## Computed values of surface energy and mean nearest-neighbour distance for films with (110) faces

The table below lists the surface energy and mean nearest-neighbour distance of 13 films with (110) faces, as calculated with PBEsol in VASP.

| crystal | crystal structure | film | surface energy (J/m²) | mean nearest-neighbour distance (Å) |
|---|---|---|---|---|
| TiAl(110) | P4/mmm | 5.9 Å | 1.9 | 2.77 |
| InAs(110) | zinc blende | 8.8 Å | 0.5 | 2.62 |
| NiPt(110) | P4/mmm | 9.5 Å | 2.4 | 2.56 |
| TiSiGe(110) | C2/c | 7.6 Å | 2.1 | 2.54 |
| ZrSi2(110) | Cmcm | 7.1 Å | 2.1 | 2.51 |
| Mn2AlCo(110) | F-43m | 4.0 Å | 2.8 | 2.49 |
| RuSi(110) | CsCl type | 6.2 Å | 2.0 | 2.48 |
| TiFe(110) | CsCl type | 12.4 Å | 2.8 | 2.47 |
| AlCo(110) | CsCl type | 4.0 Å | 2.5 | 2.45 |
| NiPtSiGe(110) | Pmc2_1 | 9.1 Å | 1.3 | 2.33 |
| NbN(110) | I4_1md | 5.1 Å | 3.1 | 2.11 |
| HfTiN2(110) | P4/mmm | 4.4 Å | 1.6 | 2.10 |
| TaWO4(110) | I4_1md | 7.4 Å | 1.5 | 1.95 |

Of the crystals listed, NbN(110) has the highest surface energy (3.1 J/m²), while InAs(110) has the lowest surface energy (0.5 J/m²). If the crystals are sorted by surface energy, the values of mean nearest-neighbour distance show no recognisable trend.